## Sheets that contain lead: mean nearest-neighbour distance, effective hole mass and minimum direct gap

The table below lists mean nearest-neighbour distance, effective hole mass and minimum direct gap for 6 sheets that contain lead, all calculated with r2SCAN+rVV10 in VASP 6.6.1.

| crystal | form | mean nearest-neighbour distance (Å) | hole mass (mₑ) | minimum direct gap (eV) |
|---|---|---|---|---|
| SnPbTe2 | 2 layers | 2.949 | 0.119 | 0.800 |
| PbBi2Te4 | 2 layers | 3.133 | 0.408 | 0.925 |
| ZnPbO2 | 3 layers | 2.086 | 0.547 | 1.656 |
| PbI2 | single layer | 3.235 | 1.117 | 3.294 |
| PbBr2 | 3 layers | 3.031 | 1.187 | 3.083 |
| PbO | 4 layers | 2.249 | 2.614 | 2.046 |

PbI2 shows the largest minimum direct gap in the table (3.294 eV), while SnPbTe2 shows the smallest (0.800 eV). In most cases, a crystal whose minimum direct gap is larger also has a larger effective hole mass. Compared with PbO, PbI2 has a larger minimum direct gap, 3.294 eV against 2.046 eV. Even so, its effective hole mass of 1.117 mₑ is smaller than that of PbO, 2.614 mₑ.